## Mean nearest-neighbour distance, elastic constant C11 and elastic constant C33 of crystals that contain cadmium

Here the mean nearest-neighbour distance, elastic constant C11 and elastic constant C33 of 9 crystals that contain cadmium are shown. Each value was calculated in SevenNet, with SevenNet-l3i5 as the method.

```
crystal      structure  mean nearest-neighbour distance (Å)  C11 (GPa)  C33 (GPa)
CdPbSeS         P4/mmm                                2.907         88        129
LiDy4Cd2Fe        R-3m                                2.904         60         76
Mn3Zn2CdTe6       P312                                2.887         65         61
CdSnAs2          I-42d                                2.671         65         63
Cd2SeS            P3m1                                2.604         70         80
MgCd2S3           P3m1                                2.517         78         82
CdCoSi2As2         R3m                                2.445        136         85
MgCd4O5         P6_3mc                                2.156        126        142
HfIn2CdO6        P-6m2                                2.093        193        115
```

The mean nearest-neighbour distance ranges from 2.093 Å for HfIn2CdO6 to 2.907 Å for CdPbSeS. In general, the elastic constant C11 tends to be lower where the mean nearest-neighbour distance is larger. This is a tendency, not a strict rule. Not all crystals follow the trend, as CdPbSeS and CdSnAs2 show. The mean nearest-neighbour distance is larger for CdPbSeS (2.907 Å versus 2.671 Å), but the elastic constant C11 of CdPbSeS, 88 GPa, is higher than that of CdSnAs2, 65 GPa.